For 13 crystals that contain iron, degree of spin polarisation near the Fermi level, density of states near the Fermi level and net spin moment per atom were computed with PBE, using Quantum ESPRESSO 7.5, and are collected below. Mean atomic mass comes from the chemical formula, not from the calculations.

```
crystal            degree of spin polarisation (%)  DOS within 0.2 eV of the Fermi level (states/eV per atom)  net moment per atom (μB)  mean atomic mass (u)
FeNiCl4 (Cmmm)                                  50                                                        0.8                     0.395                  42.7
FePdPt (Imm2)                                   39                                                        0.7                     1.226                 119.1
Sc2MnFeO6 (R3)                                 100                                                        0.4                     0.100                  29.7
FeCoNi (Imm2)                                   72                                                        1.1                     1.646                  57.8
Fe3CoPt4 (C2/m)                                 41                                                        0.6                     1.566                 125.8
Fe4Pd (R-3m)                                    65                                                        0.9                     2.269                  66.0
K2FeCuF6 (P4/mmm)                               64                                                        0.3                     0.456                  31.2
Fe4Co3 (R3)                                     64                                                        1.0                     2.175                  57.2
MnFeCoPd (P4mm)                                 52                                                        0.9                     2.091                  69.0
Fe3HgC (Pm-3m)                                  63                                                        1.1                     1.311                  76.0
LuCrFeO4 (R3m)                                  56                                                        0.6                     1.083                  49.5
FeCoB2 (Pmc2_1)                                 63                                                        0.5                     0.278                  34.1
FeCo2Ni2 (I4/mmm)                               70                                                        1.1                     1.457                  58.2
```

Range of net spin moment per atom: from 0.100 μB for Sc2MnFeO6 up to 2.269 μB for Fe4Pd. Sorting by density of states near the Fermi level roughly sorts by net spin moment per atom as well, with a higher density of states near the Fermi level usually meaning a larger net spin moment per atom. An exception is Fe3HgC against Fe4Pd. Its density of states near the Fermi level is higher (1.1 states/eV per atom against 0.9 states/eV per atom), yet its net spin moment per atom is smaller (1.311 μB against 2.269 μB). A further pair goes against the trend as well. Compared with MnFeCoPd, FeCo2Ni2 has the higher density of states near the Fermi level, 1.1 states/eV per atom against 0.9 states/eV per atom, but its net spin moment per atom, at 1.457 μB, is smaller than the 2.091 μB of MnFeCoPd. The 3 crystals that contain palladium have a mean net spin moment per atom of 1.862 μB, against 1.047 μB for the rest.